Table of lattice parameter a and longitudinal speed of sound for crystals of space group P4_2/mmc

In the table I have put together the lattice parameter a and longitudinal speed of sound of 10 crystals of space group P4_2/mmc. I calculated every value myself in VASP at the r2SCAN level.

\begin{tabular}{lrr}
\hline
crystal & a (Å) & longitudinal speed of sound (km/s) \\
\hline
NiO & 2.792 & 6.8 \\
PdO & 3.056 & 5.3 \\
AgO & 3.235 & 4.3 \\
NiS & 3.291 & 5.6 \\
PbO & 3.466 & 3.0 \\
PtS & 3.496 & 4.4 \\
PdS & 3.497 & 4.8 \\
PtSe & 3.670 & 3.8 \\
PdSe & 3.674 & 3.9 \\
SnSe & 3.841 & 2.8 \\
\hline
\end{tabular}

Of all the crystals in the table, NiO has the highest longitudinal speed of sound (6.8 km/s) and SnSe the lowest (2.8 km/s). The lattice parameter a and the longitudinal speed of sound mostly move in opposite directions: when the lattice parameter a is larger, the longitudinal speed of sound is usually lower. I noticed at least one case that does not fit. With 3.497 Å, the lattice parameter a of PdS is larger than the 3.235 Å of AgO, but the longitudinal speed of sound of PdS is higher, at 4.8 km/s against 4.3 km/s. PdSe is another exception: its lattice parameter a is larger than that of PbO (3.674 Å against 3.466 Å), but its longitudinal speed of sound is higher (3.9 km/s against 3.0 km/s).